For 13 crystals that contain carbon, we calculated formation energy, volume per atom and basal-plane Drude plasma energy with PBEsol, using VASP. The results are given in the following table. Only the mean atomic mass is not a calculated quantity here. It is fixed by the formula.

<table>
<tr><th>crystal</th><th>structure</th><th>formation energy (eV/atom)</th><th>volume per atom (Å³)</th><th>mean atomic mass (u)</th><th>basal-plane Drude plasma energy (eV)</th></tr>
<tr><td>NbC2</td><td>P6/mmm</td><td>1.1151</td><td>8.75</td><td>39</td><td>10.116</td></tr>
<tr><td>ZrTaCN</td><td>R3m</td><td>-1.2381</td><td>11.45</td><td>75</td><td>7.299</td></tr>
<tr><td>ZrHf2CN2</td><td>I4/mmm</td><td>-1.6842</td><td>11.80</td><td>81</td><td>7.296</td></tr>
<tr><td>TiNbCN</td><td>R3m</td><td>-1.2251</td><td>10.21</td><td>42</td><td>7.094</td></tr>
<tr><td>ZrNbCN</td><td>R3m</td><td>-1.2348</td><td>11.47</td><td>53</td><td>6.795</td></tr>
<tr><td>ZrHf2C2N</td><td>P-3m1</td><td>-1.3677</td><td>12.13</td><td>81</td><td>5.773</td></tr>
<tr><td>La2CCl</td><td>R-3m</td><td>-1.0781</td><td>22.66</td><td>81</td><td>4.238</td></tr>
<tr><td>TaNb2MoC2</td><td>P3m1</td><td>-0.4994</td><td>13.36</td><td>81</td><td>3.905</td></tr>
<tr><td>Zr3C2</td><td>P-3m1</td><td>-0.8004</td><td>15.30</td><td>60</td><td>3.761</td></tr>
<tr><td>Zr2CN</td><td>P-3m1</td><td>-1.3170</td><td>12.30</td><td>52</td><td>3.651</td></tr>
<tr><td>HfNbMo2C2</td><td>P3m1</td><td>-0.4401</td><td>13.40</td><td>81</td><td>3.443</td></tr>
<tr><td>ZrHfC2</td><td>R-3m</td><td>-0.9817</td><td>12.47</td><td>73</td><td>3.311</td></tr>
<tr><td>Si5C</td><td>P3m1</td><td>0.2674</td><td>16.56</td><td>25</td><td>2.218</td></tr>
</table>

The highest basal-plane Drude plasma energy in the table belongs to NbC2, at 10.116 eV, and the lowest to Si5C, at 2.218 eV. There is a general tendency for the volume per atom to be smaller in crystals whose basal-plane Drude plasma energy is higher. Not every pair follows the rule. For La2CCl the basal-plane Drude plasma energy is 4.238 eV and for ZrHfC2 it is 3.311 eV, yet the volume per atom of La2CCl (22.66 Å³) is larger than that of ZrHfC2 (12.47 Å³).